Results on shear modulus, minimum optical phonon frequency and transverse speed of sound for crystals of space group I4/mmm

Calculations with PET-MAD-S 1.6 in UPET 0.3.1 have now been completed for 11 crystals of space group I4/mmm, and the table presents the resulting shear modulus, minimum optical phonon frequency and transverse speed of sound.

```
crystal	shear modulus (GPa)	min. optical phonon at Γ (cm⁻¹)	transverse speed of sound (km/s)
TaNb7	13	85.86	1.2
Sn5Te4S	20	-126.38	1.8
Cu2AgPt	46	107.55	1.9
Sr2HfSe4	26	-30.91	2.2
Li4AgCl5	17	43.24	2.5
Sr2ZnH6	27	-326.34	2.6
NbMo2	78	161.35	2.9
TiTa2W2C5	167	68.80	3.6
Zr2Ta3C5	154	77.12	3.7
Ti2MoCN2	118	-25.23	4.2
Y2Sc2InN5	123	105.10	4.6
```

In general, the higher the transverse speed of sound, the higher the shear modulus, with some exceptions. The comparison of Li4AgCl5 with Cu2AgPt runs against this tendency. Although the transverse speed of sound of Li4AgCl5 is higher, at 2.5 km/s compared with 1.9 km/s, its shear modulus of 17 GPa is lower than the 46 GPa of Cu2AgPt. Likewise, Ti2MoCN2 has a higher transverse speed of sound than TiTa2W2C5 (4.2 km/s and 3.6 km/s, respectively), while the shear modulus of Ti2MoCN2, 118 GPa, is lower than the value of 167 GPa found for TiTa2W2C5. In the phonon table, negative frequencies denote imaginary modes, which indicate that the structure is not stable in this form.